# Table of distance to the site's neighbours, maximum gap near the Fermi level and change in volume per atom for point defects in crystals that contain copper

For 17 point defects in crystals that contain copper, the distance to the site's neighbours, maximum gap near the Fermi level and change in volume per atom were calculated at the PBEsol level using the unnamed plane-wave code. The results are collected in the following table.

```
crystal	crystal structure	defect	mean distance to neighbours (Å)	max. gap near the Fermi level (eV)	change in volume (%)
CuScO2	P6_3/mmc	Y-doped, cell of 32 atoms	2.2211	2.275	2.50
CuCSN	R3m	B-doped, cell of 52 atoms	1.2667	2.036	-0.27
CuBS2	I-42d	10% Zn	2.2939	1.520	0.48
CdCu2SiS4	Pmn2_1	Ag-doped, cell of 32 atoms	2.4896	1.229	-0.54
CdCuAgSiS4	I-4	Au-doped, cell of 32 atoms	2.4723	0.819	-0.78
AlCuSe2	I-42d	Cd-doped, cell of 40 atoms	2.6311	0.770	2.71
ZnCu2GeS4	Pmn2_1	Si-doped, cell of 32 atoms	2.1602	0.668	-0.85
BaScCuSe3	Cmcm	I-doped, cell of 36 atoms	2.8110	0.631	1.94
GaCuS2	I-42d	Hg-doped, cell of 32 atoms	2.5388	0.529	3.77
GaCuO2	P6_3/mmc	F-doped, cell of 32 atoms	2.0900	0.525	2.18
Al3CuP2Se2	P-4m2	Sn-doped, cell of 32 atoms	2.5718	0.520	2.32
InCuO2	R-3m	P-doped, cell of 28 atoms	2.0231	0.510	4.36
CuInS2	I-42d	25% Li	2.3905	0.451	-3.21
CuSbS2	Pnma	In-doped, cell of 32 atoms	2.5284	0.374	-0.20
Cu2O	Pn-3m	Pt-doped, cell of 24 atoms	2.0138	0.329	1.17
Na2LiCuSe2	P-6m2	As-doped, cell of 54 atoms	2.3374	0.302	0.37
Cu2ZnSnSe4	I-4	Lu-doped, cell of 32 atoms	2.6493	0.214	0.28
```

The change in volume per atom ranges from -3.21 % for CuInS2 with 25% Li to 4.36 % for P-doped InCuO2. Plotting the distance to the site's neighbours against the change in volume per atom for these entries gives no recognizable trend. The 8 crystals that contain sulfur have a mean change in volume per atom of -0.20 %. The others have a mean of 1.98 %.